## Formation energy and band gap in crystals that contain sodium

For 9 crystals that contain sodium, the formation energy and band gap given below were obtained from PBE calculations performed in VASP.

```
crystal      structure  formation energy (eV/atom)  band gap (eV)
NaCdAu2Ge2        Imm2                     −0.1722            0.0
KNaPdH4          I-4m2                     −0.2485            2.3
Na3Li4AgSe4      P-43m                     −0.9937            1.8
Na2PtAs2          Cmcm                     −0.4376            0.0
Na2SnCl6        P4/mnc                     −1.3387            2.7
NaScAg2P2        P-62m                     −0.5528            0.0
Rb3NaLi4S4       P-43m                     −0.8894            2.3
Na2Li4CdCl8     I4/mmm                     −1.6659            4.2
Na3AuI4           R-3m                     −0.9725            1.4
```

A larger band gap generally goes with a lower formation energy in this set. The tendency does not hold for KNaPdH4 relative to Na3AuI4: with 2.3 eV against 1.4 eV, KNaPdH4 has the larger band gap, but its formation energy of −0.2485 eV/atom is higher than that of Na3AuI4, −0.9725 eV/atom. The 3 crystals that contain lithium have a mean formation energy of −1.1830 eV/atom, the others one of −0.6204 eV/atom. The lowest formation energy in the table is that of Na2Li4CdCl8 (−1.6659 eV/atom), and the highest formation energy is that of NaCdAu2Ge2 (−0.1722 eV/atom).

Measured band gaps are usually larger than those obtained with PBE.